Elastic constant C44, transverse speed of sound and elastic constant C13 of crystals of space group P3m1 that contain antimony

The table below lists the elastic constant C44, transverse speed of sound and elastic constant C13 of 10 crystals of space group P3m1 that contain antimony. I calculate all values with PET-OMAD-S in UPET.

| crystal | C44 (GPa) | transverse speed of sound (km/s) | C13 (GPa) |
|---|---|---|---|
| GaAuPdSb | 33 | 1.492 | 90.0 |
| GaIn5Sb6 | 17 | 1.846 | 24.1 |
| Al2GaSbAs2 | 29 | 2.705 | 31.5 |
| PdPtPbSb | 39 | 1.554 | 89.2 |
| SrMgCuSb2 | 21 | 1.629 | 33.0 |
| Al2SbAs | 26 | 2.705 | 31.3 |
| ZnSiSb2 | 22 | 1.945 | 26.6 |
| Al3SbAs2 | 30 | 2.889 | 33.0 |
| In2SbAs | 18 | 1.880 | 26.8 |
| Ga2SbAs | 25 | 2.329 | 24.4 |

On the whole, the elastic constant C13 rises with the elastic constant C44: where the elastic constant C44 is higher, the elastic constant C13 tends to be higher too. Al2SbAs and SrMgCuSb2 go against this: Al2SbAs has the higher elastic constant C44 (26 GPa against 21 GPa), yet its elastic constant C13 is lower, 31.3 GPa against 33.0 GPa.